## Calculated band gap, extinction coefficient at 193 nm and refractive index at 193 nm of crystals that contain magnesium

The table gives the band gap, extinction coefficient at 193 nm and refractive index at 193 nm calculated for 9 crystals that contain magnesium. The calculations were performed with VASP 6.6.1 at the mBJ level. All calculations were performed on geometries previously relaxed with HSE06. The mean atomic mass is included for reference and is derived from the chemical formula rather than from the calculations.

| crystal | band gap (eV) | extinction coefficient at 193 nm | mean atomic mass (u) | refractive index at 193 nm |
|---|---|---|---|---|
| MgBeGe2P4 (I-4) | 2.0 | 2.551 | 37.8 | 2.03 |
| MgGeP2 (I-42d) | 2.3 | 2.340 | 39.7 | 1.87 |
| MgSe (zinc blende) | 4.0 | 1.871 | 51.6 | 2.91 |
| Mg3ZnSe4 (P-43m) | 3.5 | 1.622 | 56.8 | 2.86 |
| Mg4GaInAg2S8 (Amm2) | 3.0 | 0.849 | 47.1 | 2.44 |
| Mg3BN3 (P4/mmm) | 1.3 | 0.481 | 18.0 | 2.31 |
| Mg5HgO6 (P-6m2) | 0.9 | 0.208 | 34.8 | 1.80 |
| Mg5CdO6 (P-6m2) | 3.4 | 0.164 | 27.5 | 1.76 |
| MgSiO3 (R-3) | 8.2 | 0.000 | 20.1 | 1.72 |

A higher refractive index at 193 nm is generally accompanied by a higher mean atomic mass, although the trend is not strict. A deviation is observed for Mg3BN3 compared with Mg5HgO6. Its refractive index at 193 nm is higher (2.31 against 1.80), but its mean atomic mass (18.0 u) is lower than that of Mg5HgO6 (34.8 u). When the crystals are grouped, the 3 that contain oxygen show a mean refractive index at 193 nm of 1.76, while the remainder show 2.40. The highest refractive index at 193 nm in the table is found for MgSe (2.91), and the lowest for MgSiO3 (1.72).